## Longitudinal speed of sound and Young's modulus of crystals that contain sodium

The table lists the longitudinal speed of sound and Young's modulus of 8 crystals that contain sodium. All values were calculated with PBE in VASP.

```
crystal,structure,longitudinal speed of sound (km/s),Young's modulus (GPa)
Na8SO3,Pm-3m,5.6,56.3
NaNbO3,R-3,5.6,98.6
NaLaO2,I4_1/amd,5.2,92.8
NaLi2Ga3Se3S3,P31m,4.2,50.8
NaZrTiBiO6,Cm,4.1,61.1
NaCuAs,P6_3/mmc,4.0,50.0
Na4ICl3,Pm-3m,3.8,30.2
NaBr,NiAs type,3.2,22.7
```

Of all the crystals, NaNbO3 has the highest Young's modulus (98.6 GPa). NaBr has the lowest Young's modulus (22.7 GPa). In most cases, a higher longitudinal speed of sound goes with a higher Young's modulus. There may be exceptions. The trend does not hold for Na8SO3 and NaLaO2. Na8SO3 has a longitudinal speed of sound of 5.6 km/s and NaLaO2 one of 5.2 km/s. Still, the Young's modulus of Na8SO3 is lower: 56.3 GPa against 92.8 GPa. Taking only the 4 crystals that contain oxygen, the mean Young's modulus is 77.2 GPa. Taking all the others, it is 38.4 GPa.